Zirconium-doped crystals that contain oxygen: change in volume per atom and distance to the site's neighbours

We calculated change in volume per atom and distance to the site's neighbours for 17 zirconium-doped crystals that contain oxygen with MACE-MPA-0. MACE was used for all runs. The results are listed below.

| crystal | crystal structure | defect | change in volume (%) | mean distance to neighbours (Å) |
|---|---|---|---|---|
| HfTiCO | R3m | Zr-doped, cell of 28 atoms | 1.7 | 2.2933 |
| LaAl2BiO6 | R32 | Zr-doped, cell of 40 atoms | -1.1 | 2.2088 |
| GaIn3O6 | R3 | Zr-doped, cell of 40 atoms | 0.4 | 2.1483 |
| CaSc2SnO6 | R3 | Zr-doped, cell of 40 atoms | 0.9 | 2.1466 |
| ScAlGaInO6 | R3 | Zr-doped, cell of 40 atoms | 0.8 | 2.1439 |
| KNbO3 | Amm2 | Zr-doped, cell of 40 atoms | 1.2 | 2.1382 |
| Ba2HfTiO6 | Fm-3m | Zr-doped, cell of 40 atoms | 0.5 | 2.1303 |
| LaTiO3 | Pnma | Zr-doped, cell of 40 atoms | 1.9 | 2.1153 |
| SnO2 | P4_2/mnm | Zr-doped, cell of 24 atoms | 1.1 | 2.1147 |
| AlGaIn2O6 | R3 | Zr-doped, cell of 40 atoms | 3.2 | 2.1091 |
| MgTi2O5 | Cmcm | Zr-doped, cell of 48 atoms | 1.6 | 2.1083 |
| AlGaO3 | R32 | Zr-doped, cell of 40 atoms | 3.3 | 2.1056 |
| TaAlO4 | I4_1md | Zr-doped, cell of 36 atoms | 1.5 | 2.1038 |
| TiO2 | Pbca | Zr-doped, cell of 48 atoms | 1.5 | 2.1020 |
| BaSrTi2O6 | P4mm | Zr-doped, cell of 30 atoms | 2.6 | 2.1016 |
| Ba2SrTi3O9 | Cm | Zr-doped, cell of 30 atoms | 2.4 | 2.0608 |
| Al2O3 | C2/m | Zr-doped, cell of 30 atoms | 3.3 | 1.9737 |

Of all crystals listed, Zr-doped HfTiCO has the largest distance to the site's neighbours (2.2933 Å) and Zr-doped Al2O3 the smallest (1.9737 Å). A larger change in volume per atom tends to go with a smaller distance to the site's neighbours. This is a tendency, not a strict rule. Compare Zr-doped HfTiCO with Zr-doped Ba2HfTiO6. The change in volume per atom is 1.7 % for Zr-doped HfTiCO and 0.5 % for Zr-doped Ba2HfTiO6. The distance to the site's neighbours is 2.2933 Å for Zr-doped HfTiCO and 2.1303 Å for Zr-doped Ba2HfTiO6, so Zr-doped HfTiCO has the larger distance to the site's neighbours despite its larger change in volume per atom.